The table below lists the maximum zone-centre phonon frequency without LO shift, density and volume per atom of 10 crystals that contain beryllium, as calculated with PBEsol in VASP. The mean atomic mass is taken from the chemical formula and does not depend on the calculations.

```
crystal,"max. phonon at Γ, no LO shift (cm⁻¹)",density (g/cm³),mean atomic mass (u),volume per atom (Å³)
Mg2BeCd2Te5 (R3m),465.09,4.9,92.0,31.42
MgBeCd2Te4 (P3m1),452.91,5.2,96.1,30.94
BeHg2Te3 (P3m1),458.00,7.2,132.2,30.31
BeCd5Te4Se2 (P3m1),453.56,5.7,103.3,30.13
K2Be2BiAs (P-6m2),559.18,4.1,63.4,25.63
Be5CdTe6 (P31m),490.61,5.4,76.9,23.78
BeCd2HgS4 (Pmm2),521.98,5.4,70.3,21.77
Be4CdS5 (R3m),647.79,3.2,30.9,16.01
BeSe (NiAs type),516.07,5.0,44.0,14.48
BeF2 (fluorite),476.37,3.4,15.7,7.69
```

Comparing the columns shows that a lower mean atomic mass mostly accompanies a higher maximum zone-centre phonon frequency without LO shift, even if the pattern has exceptions. The comparison between K2Be2BiAs and BeF2 departs from this pattern, since K2Be2BiAs has the higher maximum zone-centre phonon frequency without LO shift, 559.18 cm⁻¹ against 476.37 cm⁻¹, while its mean atomic mass is higher, 63.4 u against 15.7 u. The comparison of BeHg2Te3 with MgBeCd2Te4 gives another exception. Although the maximum zone-centre phonon frequency without LO shift of BeHg2Te3 is higher at 458.00 cm⁻¹, against 452.91 cm⁻¹ for MgBeCd2Te4, its mean atomic mass of 132.2 u is higher than the 96.1 u found for MgBeCd2Te4. Of the crystals in the table, Be4CdS5 has the highest maximum zone-centre phonon frequency without LO shift, at 647.79 cm⁻¹, and MgBeCd2Te4 the lowest maximum zone-centre phonon frequency without LO shift, at 452.91 cm⁻¹.